**Mean nearest-neighbour distance and band gap of crystals of space group I-42d**

For 12 crystals of space group I-42d, the mean nearest-neighbour distance and band gap below were calculated with WC using SIESTA.

| crystal | mean nearest-neighbour distance (Å) | band gap (eV) |
|---|---|---|
| CaGeN2 | 2.0200 | 2.63 |
| Ge2SiN4 | 1.7827 | 2.43 |
| B2CS | 1.7318 | 1.29 |
| GeSe2 | 2.4154 | 1.26 |
| MgSiAs2 | 2.4398 | 1.24 |
| CdSiAs2 | 2.4499 | 0.55 |
| CuInS2 | 2.3485 | 0.16 |
| GaCuSe2 | 2.4215 | 0.15 |
| ZnSnAs2 | 2.5027 | 0.00 |
| TlCuSe2 | 2.4977 | 0.00 |
| La4Sn2Pb | 3.2306 | 0.00 |
| InCuSe2 | 2.4807 | 0.00 |

La4Sn2Pb has the largest mean nearest-neighbour distance in the table (3.2306 Å), B2CS the smallest mean nearest-neighbour distance (1.7318 Å). Mean nearest-neighbour distance and band gap tend to run opposite ways: a larger mean nearest-neighbour distance mostly means a smaller band gap. The tendency fails for CaGeN2 compared with B2CS: mean nearest-neighbour distance 2.0200 Å against 1.7318 Å, yet band gap 2.63 eV against 1.29 eV, so its band gap is larger despite its larger mean nearest-neighbour distance.